This table collects the Debye temperature, longitudinal speed of sound and density of 8 crystals of space group Pnma. The values come from PBEsol calculations carried out in the unnamed code.

```json
[
  {"crystal": "CuPSe", "elastic Debye temperature (K)": 294.5, "longitudinal speed of sound (km/s)": 4.835, "density (g/cm³)": 5.1},
  {"crystal": "PdSi", "elastic Debye temperature (K)": 404.0, "longitudinal speed of sound (km/s)": 5.824, "density (g/cm³)": 7.7},
  {"crystal": "IrGe", "elastic Debye temperature (K)": 283.6, "longitudinal speed of sound (km/s)": 4.402, "density (g/cm³)": 14.2},
  {"crystal": "PtSi", "elastic Debye temperature (K)": 338.7, "longitudinal speed of sound (km/s)": 4.907, "density (g/cm³)": 12.4},
  {"crystal": "Cu2HIO", "elastic Debye temperature (K)": 193.4, "longitudinal speed of sound (km/s)": 3.009, "density (g/cm³)": 5.2},
  {"crystal": "ThSi", "elastic Debye temperature (K)": 248.7, "longitudinal speed of sound (km/s)": 4.147, "density (g/cm³)": 9.2},
  {"crystal": "Y2O3", "elastic Debye temperature (K)": 504.4, "longitudinal speed of sound (km/s)": 6.550, "density (g/cm³)": 6.0},
  {"crystal": "NiSi", "elastic Debye temperature (K)": 546.6, "longitudinal speed of sound (km/s)": 7.006, "density (g/cm³)": 6.1}
]
```

Of all entries, NiSi has the highest Debye temperature, at 546.6 K. Cu2HIO has the lowest, at 193.4 K. The order of the crystals by Debye temperature matches their order by longitudinal speed of sound without exception. The series NiSi 546.6 K, PdSi 404.0 K, PtSi 338.7 K shows a steady decline in Debye temperature down the group.